**The mean nearest-neighbour distance and work function of films with (110) faces from calculation**

All values in the table were calculated with PBEsol in the unnamed code and give the mean nearest-neighbour distance and work function of 11 films with (110) faces.

\begin{tabular}{lrrrr}
\hline
crystal & crystal structure & film & mean nearest-neighbour distance (Å) & work function (eV) \\
\hline
LiIn2Ru(110) & Heusler & 11.4 Å & 2.74 & 4.257 \\
Ti(110) & fcc & 17.2 Å & 2.81 & 3.380 \\
Ta2V3CN4(110) & I4/mmm & 4.2 Å & 2.04 & 3.485 \\
V2MnFe(110) & P4/mmm & 6.0 Å & 2.39 & 4.826 \\
Zr3AlIn2(110) & P4/mmm & 8.7 Å & 2.98 & 3.896 \\
Al3NiRu(110) & I4mm & 8.6 Å & 2.46 & 4.670 \\
W4Mo3(110) & I4/mmm & 4.4 Å & 2.56 & 4.558 \\
In2Te(110) & C2/m & 12.4 Å & 2.96 & 4.223 \\
Y4TaN5(110) & I4 & 21.1 Å & 2.21 & 2.219 \\
MnCo2Ni2CuPt2(110) & – & 8 Å, Cu at the surface & 2.46 & 5.149 \\
Y4HfN5(110) & I4/m & 21.3 Å & 2.29 & 1.523 \\
\hline
\end{tabular}

The mean nearest-neighbour distance ranges from 2.04 Å for Ta2V3CN4(110) to 2.98 Å for Zr3AlIn2(110). The data show no clear connection between the work function and the mean nearest-neighbour distance.